Table of effective electron mass and lattice parameter c for crystals of space group I-4 that contain sulfur

Here are 9 crystals of space group I-4 that contain sulfur with their effective electron mass and lattice parameter c. Every value comes from an LDA calculation run in CP2K.

| crystal | electron mass (mₑ) | c (Å) |
|---|---|---|
| CaMgAlAgS4 | 0.242 | 10.841 |
| ZnGa2S4 | 0.210 | 10.242 |
| GaAg2BS4 | 0.190 | 9.634 |
| AlGaAg2S4 | 0.167 | 10.408 |
| MgZnGaAgS4 | 0.169 | 10.592 |
| YGaCu2S4 | 0.271 | 11.131 |
| ZnCuAgGeS4 | 0.094 | 10.858 |
| BPS4 | 1.426 | 8.033 |
| YInAg2S4 | 0.261 | 11.849 |

Whatever the effective electron mass, the lattice parameter c seems to go its own way in this table.